I ran PBE calculations in SIESTA on 15 films that contain antimony, and the table below collects their band gap, ionisation energy and electron affinity. The geometries come from an earlier relaxation with PBEsol.

| crystal | crystal structure | film | band gap (eV) | ionisation energy (eV) | electron affinity (eV) |
|---|---|---|---|---|---|
| AlSb(110) | zinc blende | 15.2 Å | 0.5 | 4.7 | 4.12 |
| GaAlSb2(11-20) | R3m | 8.7 Å | 0.7 | 4.5 | 3.86 |
| AlGa2SbAs2(100) | Imm2 | 8.3 Å | 0.8 | 4.6 | 3.86 |
| KSbO3(11-20) | R-3 | 8.1 Å | 2.3 | 6.1 | 3.81 |
| AlIn4Sb2P3(010) | R3m | 8.6 Å | 1.1 | 4.9 | 3.77 |
| Ga3SbAs2(100) | Imm2 | 8.3 Å | 0.9 | 4.7 | 3.75 |
| Al2Ga4BiSbP4(11-20) | – | 8 Å, Bi at the surface | 0.9 | 4.6 | 3.75 |
| GaIn2Sb3(11-20) | P3m1 | 4.5 Å | 1.2 | 4.7 | 3.53 |
| Al3SbAs2(11-20) | P3m1 | 4.1 Å | 1.8 | 5.3 | 3.52 |
| Al2Ga2InSb5(11-20) | R3m | 4.4 Å | 1.3 | 4.8 | 3.49 |
| In3SbAsP(11-20) | P3m1 | 4.3 Å | 1.6 | 5.0 | 3.40 |
| In2SbAs(11-20) | R3m | 4.5 Å | 1.4 | 4.8 | 3.40 |
| GaInSbN(11-20) | R3m | 3.9 Å | 1.6 | 4.9 | 3.34 |
| Ca4Sb2Se(11-20) | P-6m2 | 7.4 Å | 0.8 | 3.3 | 2.48 |
| Ca2Sb(100) | I4/mmm | 4.7 Å | 0.4 | 1.7 | 1.22 |

I see a tendency for a higher ionisation energy to go with a larger band gap. It is not without exceptions. Compare AlSb(110) with AlGa2SbAs2(100): AlSb(110) has the higher ionisation energy (4.7 eV versus 4.6 eV), but a band gap (0.5 eV) that is smaller than that of AlGa2SbAs2(100) (0.8 eV).